Calculated band gap, mean nearest-neighbour distance and effective electron mass of crystals of space group P-1

For this report I calculated the band gap, mean nearest-neighbour distance and effective electron mass of 13 crystals of space group P-1, using PBEsol in VASP, and the results are gathered in the table below.

| crystal | band gap (eV) | mean nearest-neighbour distance (Å) | electron mass (mₑ) |
|---|---|---|---|
| Na2SnSe3 | 1.08 | 2.6539 | 0.2 |
| Fe2SbAsS2 | 0.53 | 2.2574 | 1.2 |
| KBaNaSnO4 | 1.45 | 2.2564 | 0.3 |
| K4TeO5 | 1.88 | 2.2185 | 0.5 |
| La4ScIn3O12 | 3.45 | 2.1801 | 0.5 |
| Na4TeO5 | 2.10 | 2.0939 | 0.4 |
| NaLi3PbO4 | 1.47 | 1.9917 | 0.4 |
| Li4TeO5 | 2.87 | 1.9748 | 0.7 |
| BaGe2O5 | 2.28 | 1.9030 | 0.3 |
| TiSiSn2O8 | 1.83 | 1.8746 | 1.3 |
| LiGaMo2O8 | 3.25 | 1.8056 | 3.7 |
| TiSnSe4O12 | 2.65 | 1.7506 | 2.3 |
| Ag2PbP2O7 | 2.07 | 1.7285 | 1.4 |

In most cases a larger mean nearest-neighbour distance goes with a smaller effective electron mass. One exception concerns Fe2SbAsS2 and BaGe2O5. The mean nearest-neighbour distance is larger for Fe2SbAsS2 (2.2574 Å) than for BaGe2O5 (1.9030 Å), while the effective electron mass of Fe2SbAsS2, at 1.2 mₑ, is larger than that of BaGe2O5, at 0.3 mₑ. The mean nearest-neighbour distance is largest for Na2SnSe3, at 2.6539 Å, and smallest for Ag2PbP2O7, at 1.7285 Å. Calculations of this kind do not show whether all of these crystals can actually be made, and some of them exist only on paper.